Computed maximum shift of a host atom, outward shift of the neighbours and defect formation energy, point defects in crystals that contain gallium

For 6 point defects in crystals that contain gallium I calculated the maximum shift of a host atom, outward shift of the neighbours and defect formation energy with PBEsol, using VASP. The results are in the table.

| crystal | crystal structure | defect | max. shift of a host atom (Å) | mean outward shift of neighbours (Å) | defect formation energy (eV) |
|---|---|---|---|---|---|
| GaIn3P4 | P-43m | In-on-Ga antisite, cell of 32 atoms | 0.146 | 0.146 | 0.308 |
| GaIn3O6 | R3 | In-on-Ga antisite, cell of 40 atoms | 0.153 | 0.120 | 0.824 |
| GaCuS2 | P4/mmm | Cu-on-S antisite (next to 2 Cu and 4 Ga), cell of 32 atoms | 0.070 | -0.026 | 2.118 |
| Ga6PN5 | P3m1 | N vacancy (site 1 of 5), cell of 35 atoms | 0.179 | -0.076 | 3.732 |
| Ga3As2P | P3m1 | P-on-Ga antisite (site 2 of 6), cell of 36 atoms | 0.084 | 0.052 | 2.573 |
| GaIn3AsP3 | R3m | P-on-Ga antisite, cell of 32 atoms | 0.195 | -0.044 | 2.006 |

On the whole, the outward shift of the neighbours is smaller where the defect formation energy is higher. An exception is the P-on-Ga antisite in Ga3As2P: its defect formation energy is higher than that of the P-on-Ga antisite in GaIn3AsP3 (2.573 eV against 2.006 eV), yet its outward shift of the neighbours is larger (0.052 Å against -0.044 Å). Of all entries, the N vacancy in Ga6PN5 comes out with the highest defect formation energy (3.732 eV). The lowest defect formation energy is that of the In-on-Ga antisite in GaIn3P4, at 0.308 eV. Neutral defects only. The pure elements are the reservoir for the atoms exchanged.